Minimum direct gap and volume per atom for crystals of space group Immm: calculated values

For 9 crystals of space group Immm, the minimum direct gap and volume per atom were calculated with LDA, using VASP, and are collected in the following table.

```
crystal  minimum direct gap (eV)  volume per atom (Å³)
Na2NiO2                      1.1                 11.60
Sc2InN3                      1.5                 11.38
Mg4HgO5                      1.7                 10.18
GaO                          2.0                 13.05
Hf3GeO8                      2.2                 11.42
SiGe3O8                      2.6                  8.82
Mg4CdO5                      3.0                  9.86
Si3GeO8                      3.9                  8.08
YF3                          7.2                 14.04
```

The volume per atom ranges from 8.08 Å³ for Si3GeO8 to 14.04 Å³ for YF3. No clear tendency is found when the minimum direct gap is compared with the volume per atom in this set. For the 3 crystals that contain germanium, the mean volume per atom is 9.44 Å³. For the remaining ones, it is 11.69 Å³.